Calculated values of the density and mean nearest-neighbour distance are presented for 7 crystals of space group I4_1/amd that contain copper. The calculations were carried out with VASP at the PBEsol level. The mean atomic mass requires no calculation, as it is fixed by the chemical formula.

| crystal | density (g/cm³) | mean atomic mass (u) | mean nearest-neighbour distance (Å) |
|---|---|---|---|
| CuCl | 4.072 | 49.5 | 2.1132 |
| GaCuTe2 | 7.362 | 97.1 | 2.7177 |
| CdCu2 | 9.361 | 79.8 | 2.6053 |
| GaCuSe2 | 6.797 | 72.8 | 2.6026 |
| MgCu2 | 6.012 | 50.5 | 2.5923 |
| NiCu | 9.402 | 61.1 | 2.4764 |
| Cr2CuS4 | 4.328 | 42.3 | 2.2590 |

On the whole, the data show a positive tendency, with a higher mean atomic mass mostly found alongside a larger mean nearest-neighbour distance. One exception is MgCu2 relative to NiCu. The mean nearest-neighbour distance is 2.5923 Å for MgCu2 and 2.4764 Å for NiCu, but the mean atomic mass of MgCu2, 50.5 u, is lower than the 61.1 u of NiCu. Comparing GaCuSe2 with MgCu2, the mean nearest-neighbour distance is almost unchanged (2.6026 Å and 2.5923 Å), yet the mean atomic mass separates them clearly, with 72.8 u and 50.5 u. Across the table, the mean nearest-neighbour distance spans from 2.1132 Å in CuCl up to 2.7177 Å in GaCuTe2.